Results for crystals of space group P6_3/mmc that contain oxygen: bulk modulus, elastic constant C44, elastic constant C13 and lattice parameter a

Below are the bulk modulus, elastic constant C44, elastic constant C13 and lattice parameter a of 9 crystals of space group P6_3/mmc that contain oxygen, all calculated with SevenNet-l3i5 using SevenNet 0.13.0.

| crystal | bulk modulus (GPa) | C44 (GPa) | C13 (GPa) | a (Å) |
|---|---|---|---|---|
| YGaO3 | 163 | 99.76 | 141.4 | 3.560 |
| GaBiO3 | 149 | 81.48 | 133.9 | 3.625 |
| GaInCu2O5 | 141 | 38.82 | 121.8 | 3.423 |
| MnSbO3 | 136 | 68.46 | 108.2 | 3.598 |
| Zn4AlInO7 | 146 | 44.12 | 102.0 | 3.290 |
| Mg2GaInO5 | 134 | 49.96 | 91.8 | 3.369 |
| ScZn4InO7 | 136 | 42.22 | 83.6 | 3.379 |
| Mg4Ga2O7 | 136 | 49.82 | 83.2 | 3.259 |
| LiSmO2 | 92 | 3.86 | 43.3 | 3.611 |

Crystals with a higher bulk modulus mostly have a higher elastic constant C13 as well. An exception to this is Mg4Ga2O7. Its bulk modulus (136 GPa) is higher than that of Mg2GaInO5 (134 GPa), yet its elastic constant C13 (83.2 GPa) is lower than the 91.8 GPa of Mg2GaInO5.